This table collects calculated formation energy and density for 10 crystals that contain copper. The calculations were carried out in UPET with PET-OMAD-S.

```
crystal,formation energy (eV/atom),density (g/cm³)
ScCuSi (P-62m),-0.73,5.0
AlGaCu2S4 (I-4),-0.73,4.0
Al6CuRu5 (Cmmm),-0.63,7.7
CuInS2 (P3m1),-0.43,5.3
Al4CuIr (I422),-0.42,6.7
CdCu2SiSe4 (I-4),-0.35,5.5
In4Cu2AsPSe4 (C222),-0.33,5.6
Ga2CuIr (P4/mmm),-0.23,12.2
GaCuTe2 (I-42d),-0.22,6.0
NbCu (NiAs type),0.57,8.1
```

The data suggest that the formation energy tends to increase with the density, even if not every crystal follows this. Al6CuRu5 goes against this. Its density is higher than that of CdCu2SiSe4 (7.7 g/cm³ against 5.5 g/cm³), yet its formation energy is lower (-0.63 eV/atom against -0.35 eV/atom). Averaged over the 3 crystals that contain aluminium, the formation energy is -0.59 eV/atom, compared with -0.25 eV/atom for the rest.